For 7 crystals that contain sulfur, the density, formation energy and minimum direct gap were calculated with MS1, using VASP 6.6.1. The values are given in the table below.

```
crystal      structure  density (g/cm³)  formation energy (eV/atom)  minimum direct gap (eV)
BeCd3S4          I-42m             4.42                      −0.747                     2.18
MgS        zinc blende             2.05                      −1.571                     4.41
MgS          rock salt             2.65                      −1.555                     4.83
MgS           wurtzite             2.05                      −1.579                     4.43
MgS          NiAs type             2.64                      −1.534                     4.65
Zr2HfGeS8         C222             3.90                      −1.125                     1.02
SrAg2S2          P-3m1             5.41                      −0.910                     1.23
```

Taken together, the 4 crystals that contain magnesium give a mean density of 2.35 g/cm³, the remaining ones a mean of 4.58 g/cm³. For most entries, a higher formation energy is accompanied by a higher density. BeCd3S4 and SrAg2S2 run against this tendency. Although BeCd3S4 has the higher formation energy (−0.747 eV/atom, compared with −0.910 eV/atom for SrAg2S2), its density of 4.42 g/cm³ is lower than the 5.41 g/cm³ of SrAg2S2.